Below are the surface energy and mean nearest-neighbour distance of 11 films with (110) faces. They were calculated with MACE, using MACE-MPA-0.

```
crystal	crystal structure	film	surface energy (J/m²)	mean nearest-neighbour distance (Å)
CeS(110)	rock salt	11.9 Å	1.088	2.8144
Sc2PtIr(110)	P4/mmm	4.5 Å	1.308	2.6896
HgSe(110)	zinc blende	6.6 Å	0.148	2.6542
NiCu2Pt(110)	Pmm2	6.3 Å	1.383	2.5512
Mg3ZnS4(110)	P4/mmm	10.2 Å	0.344	2.5113
FeW3(110)	Fm-3m	4.4 Å	2.734	2.5077
LaSO(110)	Cmce	8.0 Å	0.874	2.2064
Mg2ZnCdO4(110)	P4mm	6.6 Å	0.592	2.0902
Ta2O5(110)	Cmmm	3.7 Å	0.558	1.8973
In2Ge2O7(110)	C2/m	15.7 Å	0.750	1.8410
Y2Si2O7(110)	C2/m	16.1 Å	1.006	1.7521
```

Comparing mean nearest-neighbour distance with surface energy for these crystals gave no clear tendency in either direction.